Formation energy and mean nearest-neighbour distance across crystals that contain carbon

For 6 crystals that contain carbon, PBE calculations in VASP yield the formation energy and mean nearest-neighbour distance shown in the table. The formula alone sets the mean atomic mass, so this column is not a calculated result.

\begin{tabular}{lrrrr}
\hline
crystal & structure & formation energy (eV/atom) & mean nearest-neighbour distance (Å) & mean atomic mass (u) \\
\hline
TaSiC2 & R3m & 0.061 & 1.97 & 58 \\
HfTaMoC3 & C2/c & -0.537 & 2.22 & 82 \\
Hf2Ti3C5 & R-3m & -0.896 & 2.23 & 56 \\
Al7CCl12 & R-3 & -0.877 & 2.34 & 31 \\
TaNbC2 & P-4m2 & -0.088 & 2.09 & 74 \\
Hf2Ta4WC7 & Cm & -0.664 & 2.22 & 96 \\
\hline
\end{tabular}

At 2.34 Å, the mean nearest-neighbour distance of Al7CCl12 is the largest in the set. TaSiC2 has the smallest, 1.97 Å. In general, where the formation energy is higher, the mean nearest-neighbour distance is smaller. Compare Al7CCl12 and Hf2Ti3C5. The formation energy of Al7CCl12 is higher, −0.877 eV/atom against −0.896 eV/atom, yet its mean nearest-neighbour distance of 2.34 Å is larger than the 2.23 Å of Hf2Ti3C5.